We calculated the minimum direct gaps of 20 crystals that contain tellurium with r2SCANh, using VASP 6.6.1, and collected the results in this table. For the structures, we relied on a prior relaxation with PBEsol. Unlike the other columns, the mean atomic mass is simply worked out from each formula.

| crystal | structure | minimum direct gap (eV) | mean atomic mass (u) |
|---|---|---|---|
| TeH2O3 | P1 | 4.8 | 29.60 |
| CaTeO3 | P2_1/m | 3.9 | 43.14 |
| KLiTe | P4/nmm | 3.7 | 57.88 |
| MgTe | wurtzite | 3.7 | 75.95 |
| Cs2TeCl6 | Fm-3m | 3.6 | 67.35 |
| MgTe | zinc blende | 3.6 | 75.95 |
| K2Te | antifluorite | 3.2 | 68.60 |
| PbTeO3 | P2_1/m | 3.2 | 76.56 |
| Na2Te | antifluorite | 3.2 | 57.86 |
| SrTeO3 | P2_1/m | 2.6 | 52.64 |
| ZnTe | P6_3mc | 2.5 | 96.49 |
| ZnTe | zinc blende | 2.5 | 96.49 |
| K5AgTe3 | P-62m | 2.1 | 76.24 |
| Zn2Pb2TeSe2S | P3m1 | 2.0 | 107.85 |
| LiAlTe2 | R3m | 1.4 | 72.28 |
| Na2Te3 | Cmce | 1.2 | 85.76 |
| ScAgTeS | Pmm2 | 0.9 | 78.12 |
| HgCdTe2 | P-4m2 | 0.8 | 142.05 |
| ScAuTeS | Pmm2 | 0.8 | 100.40 |
| HgCdTe2 | Cm | 0.7 | 142.05 |

The minimum direct gap and the mean atomic mass mostly move in opposite directions, so a larger minimum direct gap usually means a lower mean atomic mass. Compare MgTe (wurtzite) with SrTeO3. Although the minimum direct gap of MgTe (wurtzite) is larger (3.7 eV against 2.6 eV), its mean atomic mass is higher, at 75.95 u against 52.64 u. PbTeO3 breaks the pattern too when set against LiAlTe2. Its minimum direct gap is larger (3.2 eV compared with 1.4 eV), but the mean atomic mass of PbTeO3 (76.56 u) is higher than that of LiAlTe2 (72.28 u). Among these, TeH2O3 has the largest minimum direct gap (4.8 eV) and HgCdTe2 (Cm) has the smallest minimum direct gap (0.7 eV).